We report maximum shift of a host atom and maximum gap near the Fermi level of 18 point defects in crystals that contain selenium, all computed with rev-vdW-DF2 using VASP.

```
crystal     crystal structure                                              defect  max. shift of a host atom (Å)  max. gap near the Fermi level (eV)
Mo2TeSe2S                P3m1                  S-on-Te antisite, cell of 24 atoms                           0.05                                0.54
W2Te2SeS                 P3m1    S-on-Te antisite (site 1 of 2), cell of 24 atoms                           0.06                                0.41
WMoTe2Se2                P3m1  Mo-on-Se antisite (next to 3 Mo), cell of 24 atoms                           0.12                                0.31
AlPSe4                   I222                        Al vacancy, cell of 35 atoms                           2.02                                0.96
WMoTeSe3                 P3m1                        Te vacancy, cell of 23 atoms                           0.16                                0.51
W3MoSe7S                 P3m1    S-on-Se antisite (site 7 of 7), cell of 36 atoms                           0.04                                0.81
WSeS                    P-6m2     S-on-W antisite (next to 6 S), cell of 24 atoms                           0.07                                0.27
SnSeS                    P3m1    S-on-Sn antisite (site 3 of 4), cell of 36 atoms                           0.13                                0.50
WMoSe3S                  P3m1    W-on-Se antisite (site 2 of 3), cell of 24 atoms                           0.09                                0.21
W3MoSe5S3                P3m1           S vacancy (site 3 of 3), cell of 35 atoms                           0.05                                0.31
GeSb2Se4                    –   Sb vacancy (site 1 of 2), sheet, cell of 27 atoms                           0.54                                0.42
MoTeSe                  P-6m2                 Mo-on-Se antisite, cell of 24 atoms                           0.09                                0.27
GeSb2Te3Se                R3m                   Li interstitial, cell of 29 atoms                           0.15                                0.32
Sn4SeS7                    Cm   Se-on-Sn antisite (site 3 of 4), cell of 24 atoms                           0.02                                0.77
Mo2SeS3                 P-6m2           S vacancy (site 2 of 3), cell of 35 atoms                           0.08                                0.20
WMoTe3Se                 P3m1                  W-on-Mo antisite, cell of 24 atoms                           0.01                                0.65
GaInSe2                   R3m                 In-on-Ga antisite, cell of 28 atoms                           0.16                                0.26
Bi2SeO5                  Aem2                        Se vacancy, cell of 31 atoms                           1.06                                1.49
```

Extremes of maximum shift of a host atom: the Al vacancy in AlPSe4 at 2.02 Å and the W-on-Mo antisite in WMoTe3Se at 0.01 Å. No clear trend links the maximum shift of a host atom to the maximum gap near the Fermi level for these crystals.